# Table of minimum direct gap and electron affinity for sheets that contain bromine

Here are 16 sheets that contain bromine with their minimum direct gap and electron affinity. The values come from HSE06@PBE calculations run in GPAW. All structures come from an earlier relaxation with PBE+D3(BJ).

| crystal | form | minimum direct gap (eV) | electron affinity (eV) |
|---|---|---|---|
| Mg2Br3Cl | single layer | 6.12 | 2.0 |
| MgBr2 | 4 layers | 5.76 | 2.3 |
| AlBr3 | 3 layers | 4.99 | 2.8 |
| MgZnBr4 | 3 layers | 4.71 | 3.3 |
| HfBrN | single layer | 3.36 | 3.4 |
| ZnCdBr4 | 2 layers | 4.23 | 3.6 |
| CaCdBr4 | single layer | 4.57 | 3.7 |
| ZrBrN | single layer | 3.14 | 3.9 |
| SbBr3 | 2 layers | 3.13 | 4.0 |
| NbIBrO | 2 layers | 1.86 | 4.2 |
| LiBiBr4 | 2 layers | 3.52 | 4.2 |
| Cd3HgBr3Cl5 | single layer | 3.88 | 4.3 |
| NaLiNb2Br12 | single layer | 2.87 | 4.6 |
| LiInI2Br2 | 2 layers | 2.52 | 4.9 |
| ZnSnBr6 | 2 layers | 3.03 | 4.9 |
| In2PBr | single layer | 1.39 | 5.1 |

As a rule, though with exceptions, the minimum direct gap is smaller where the electron affinity is larger. Compare Cd3HgBr3Cl5 and ZrBrN: Cd3HgBr3Cl5 has an electron affinity of 4.3 eV and ZrBrN one of 3.9 eV, so Cd3HgBr3Cl5 has the larger electron affinity. Its minimum direct gap is larger, though: 3.88 eV for Cd3HgBr3Cl5, 3.14 eV for ZrBrN. A further exception: ZnSnBr6 has a larger electron affinity than NbIBrO (4.9 eV and 4.2 eV), and still its minimum direct gap of 3.03 eV is larger than the 1.86 eV of NbIBrO. The largest electron affinity belongs to In2PBr (5.1 eV), the smallest to Mg2Br3Cl (2.0 eV). Splitting the table: 3 crystals contain magnesium, and their mean electron affinity is 2.5 eV, against 4.1 eV for the remaining ones.